Below are density, minimum direct gap and mean nearest-neighbour distance of 9 crystals that contain nitrogen. We calculated them with VASP 6.6.1 at the r2SCAN+D3(BJ) level. Note on the mass column: these values come from the formulas, not from the calculations.

| crystal | density (g/cm³) | mean atomic mass (u) | minimum direct gap (eV) | mean nearest-neighbour distance (Å) |
|---|---|---|---|---|
| AlB2N3 (P-3m1) | 2.270 | 15.10 | 1.1 | 1.5865 |
| AlB2N3 (P-4m2) | 3.480 | 15.10 | 3.9 | 1.6585 |
| MgGeN2 (R-3m) | 5.590 | 31.24 | 3.6 | 2.0669 |
| B6AsN5 (P-6m2) | 2.727 | 17.48 | 0.5 | 1.5623 |
| GaB5P3N3 (Amm2) | 2.726 | 21.56 | 0.8 | 1.6152 |
| ZrBrN (Pmmn) | 4.769 | 61.71 | 2.2 | 2.3460 |
| Ga3AlN4 (P-4m2) | 5.475 | 36.52 | 2.7 | 1.9225 |
| MgSiN2 (I-42d) | 3.202 | 20.10 | 4.3 | 1.8288 |
| SiCN2 (Pmn2_1) | 3.190 | 17.03 | 2.7 | 1.5356 |

The largest mean nearest-neighbour distance in the table belongs to ZrBrN, at 2.3460 Å. The smallest belongs to SiCN2, at 1.5356 Å. Where the density is higher, the mean nearest-neighbour distance is usually larger too. An example against the trend: SiCN2 has a density of 3.190 g/cm³, AlB2N3 (P-3m1) one of 2.270 g/cm³. The mean nearest-neighbour distance of SiCN2 is 1.5356 Å, which is smaller than 1.5865 Å for AlB2N3 (P-3m1).